## Lattice parameter a and density, crystals of space group Im-3m

Lattice parameter a and density were calculated for 6 crystals of space group Im-3m with BEEF-vdW in VASP and are collected below. The mean atomic mass column comes from the formula, not from the calculations.

| crystal | a (Å) | mean atomic mass (u) | density (g/cm³) |
|---|---|---|---|
| Y3Al4Ni | 6.982 | 54.2 | 4.228 |
| YAl4Ni3 | 6.271 | 46.6 | 5.022 |
| Ga4NiIr3 | 6.087 | 114.3 | 13.461 |
| MnGa4Ir3 | 6.082 | 113.8 | 13.441 |
| Ga4CoIr3 | 6.070 | 114.3 | 13.581 |
| Ga4FeIr3 | 6.057 | 113.9 | 13.618 |

- Crystals with a higher density mostly have a smaller lattice parameter a.
- Counterexample: density of Ga4NiIr3 is higher than that of MnGa4Ir3 (13.461 g/cm³, 13.441 g/cm³), yet the lattice parameter a of Ga4NiIr3 is larger (6.087 Å, 6.082 Å).
- The largest lattice parameter a belongs to Y3Al4Ni (6.982 Å) and the smallest to Ga4FeIr3 (6.057 Å).
- Crystals that contain nickel: 3, mean lattice parameter a 6.447 Å. All others: mean 6.070 Å.